Using GPAW at the PBEsol level, we computed the distance to the site's neighbours and maximum gap near the Fermi level of 13 point defects in crystals that contain oxygen. The table collects these results.

\begin{tabular}{lrrrr}
\hline
crystal & crystal structure & defect & mean distance to neighbours (Å) & max. gap near the Fermi level (eV) \\
\hline
Sc2Ti2O7 & C2/m & 25\% Mg & 2.14 & 3.55 \\
SnC3O8 & C2 & Al-doped, cell of 24 atoms & 1.82 & 2.49 \\
SnSiO4 & P-42\_1m & 12.5\% N & 2.07 & 1.72 \\
BaSrTi2O6 & Amm2 & 16.7\% F & 2.13 & 2.10 \\
SrSnO3 & Imma & 16.7\% Cl & 2.67 & 0.81 \\
TiSi2O6 & C2 & V-doped, cell of 36 atoms & 1.78 & 3.15 \\
SiGeO4 & P2\_1 & F-doped, cell of 24 atoms & 2.10 & 1.77 \\
ZrO2 & P4\_2/nmc & N-doped, cell of 24 atoms & 2.08 & 2.70 \\
Bi2S2O & – & 12.5\% P, sheet & 2.57 & 0.63 \\
In2O3 & R-3c & Ge-doped, cell of 30 atoms & 1.98 & 0.80 \\
ScAlCu2O4 & P2/m & 12.5\% Cd & 2.11 & 1.36 \\
ZnSnO3 & R3c & Al-doped, cell of 40 atoms & 1.97 & 1.52 \\
K2TaSbO6 & P4/mmm & 8.33\% N & 2.00 & 0.42 \\
\hline
\end{tabular}

In this table the distance to the site's neighbours and the maximum gap near the Fermi level show no clear relation to each other. No crystal in the table exceeds SrSnO3 with 16.7% Cl in distance to the site's neighbours (2.67 Å), and none falls below V-doped TiSi2O6 (1.78 Å).